### Table of band gap on the k-point mesh, volume per atom and formation energy for crystals that contain magnesium

Below are 10 crystals that contain magnesium with their band gap on the k-point mesh, volume per atom and formation energy. The values come from PBE+U calculations in VASP. Gaps under 0.1 eV are given as zero.

```
crystal               gap on the k-point mesh (eV)  volume per atom (Å³)  formation energy (eV/atom)
Mg2NiSi2O7 (P-42_1m)                           3.6                  11.9                      -2.700
Rb4MgFe3F12 (C222)                             3.4                  15.0                      -2.977
Mg2VP2O9 (I4cm)                                3.1                  13.3                      -2.893
Eu2MgB2O6 (R-3m)                               2.3                  11.7                      -3.147
Mg2MnFe2O5 (P1)                                2.3                  10.3                      -2.209
KMgMnF6 (Imma)                                 2.0                  15.5                      -3.227
Mg3CrO4F (I4/mcm)                              1.6                  10.5                      -2.504
MgCo2O3 (Immm)                                 0.2                   9.5                      -1.660
GdMg2Cd2Pt (P-62m)                             0.0                  22.0                      -0.458
EuMgTl (Pnma)                                  0.0                  30.3                      -0.303
```

- The largest volume per atom belongs to EuMgTl (30.3 Å³) and the smallest to MgCo2O3 (9.5 Å³).
- Across this table, the band gap on the k-point mesh gives no clear guide to the volume per atom.
- Splitting the table, the 6 crystals that contain oxygen average 11.2 Å³ in volume per atom, while the others average 20.7 Å³.